Shear modulus, elastic constant C13, longitudinal speed of sound and maximum zone-centre phonon frequency without LO shift, calculated for crystals of space group I-4m2

For 13 crystals of space group I-4m2, shear modulus, elastic constant C13, longitudinal speed of sound and maximum zone-centre phonon frequency without LO shift were calculated with PET-OMAD-S in UPET 0.3.1, and the table gives the results. Whether every crystal here can actually be made is not shown by calculations of this kind. Some exist only on paper.

| crystal | shear modulus (GPa) | C13 (GPa) | longitudinal speed of sound (km/s) | max. phonon at Γ, no LO shift (cm⁻¹) |
|---|---|---|---|---|
| ScSnSe2I | 10 | 28.9 | 3.39 | 253.00 |
| Hg3Te2S | 12 | 40.0 | 2.79 | 205.16 |
| Cd2HgTe2Se | 12 | 38.7 | 3.02 | 163.94 |
| Nb2Ge2SnC | 20 | 96.7 | 3.92 | 698.71 |
| MgZn2Se3 | 22 | 46.8 | 4.29 | 315.42 |
| Zn2CdSe3 | 23 | 48.7 | 3.99 | 214.67 |
| Ge5Sn | 31 | 42.8 | 4.28 | 267.41 |
| BaMgAgGe2 | 36 | 37.2 | 4.12 | 243.71 |
| Al5As2P3 | 40 | 58.8 | 6.66 | 452.41 |
| AlB2As3 | 62 | 73.1 | 6.38 | 657.06 |
| Si5Ge3C2 | 63 | 78.0 | 7.06 | 612.52 |
| HfNiRuSi2 | 86 | 133.3 | 5.73 | 532.68 |
| TaNb2VC4 | 150 | 137.4 | 7.29 | 682.62 |

- Of all entries, TaNb2VC4 has the highest elastic constant C13 (137.4 GPa) and ScSnSe2I the lowest (28.9 GPa).
- Maximum zone-centre phonon frequency without LO shift and elastic constant C13 tend to rise together in this table.
- An exception is ScSnSe2I. Its maximum zone-centre phonon frequency without LO shift, 253.00 cm⁻¹, is higher than that of Hg3Te2S, 205.16 cm⁻¹, but its elastic constant C13, 28.9 GPa, is lower than the 40.0 GPa of Hg3Te2S.
- Elastic constant C13 values of 42.8 GPa for Ge5Sn and 48.7 GPa for Zn2CdSe3 give another exception: the elastic constant C13 of Ge5Sn is lower, although its maximum zone-centre phonon frequency without LO shift is higher (267.41 cm⁻¹ against 214.67 cm⁻¹).
- Averaged over the 3 crystals that contain carbon, the elastic constant C13 is 104.0 GPa, against 54.8 GPa for the rest.